### Table of change in volume per atom and density of states near the Fermi level for point defects in crystals that contain nitrogen

For 14 point defects in crystals that contain nitrogen, the change in volume per atom and density of states near the Fermi level were calculated with PBE. The calculations were run in VASP 6.6.1, and the results are collected in the table.

```
crystal,crystal structure,defect,change in volume (%),DOS within 0.4 eV of the Fermi level (states/eV per atom)
CaN2,I4/mmm,6.25% C,1.31,0.45
Zr2AlN,P6_3/mmc,"Sn-doped, cell of 32 atoms",0.61,0.38
RuWN,P4/nmm,25% C,1.05,0.66
Ta3CN2,P-6m2,"V-doped, cell of 24 atoms",-1.46,0.41
AlGaPN,R3m,"Si-doped, cell of 28 atoms",0.10,0.18
WMoN2,P3m1,"Hf-doped, cell of 32 atoms",0.89,0.44
HfTi3N4,P4/mmm,12.5% C,0.87,0.38
TaNb4CN4,P-6m2,"S-doped, cell of 40 atoms",2.15,0.25
ZrHf2N2,R-3m,25% Ti,-1.75,0.46
TaNbN2,P-6m2,"B-doped, cell of 36 atoms",0.62,0.26
HfN,rock salt,"H-doped, cell of 32 atoms",-0.08,0.29
Zr3VN4,Pm-3m,"Ta-doped, cell of 32 atoms",0.43,0.34
HfMoN2,P-6m2,5.56% C,0.17,0.56
Mg3ZnN,Pm-3m,"Co-doped, cell of 35 atoms",-0.68,0.38
```

In this table, density of states near the Fermi level and change in volume per atom do not appear to be related in any clear way.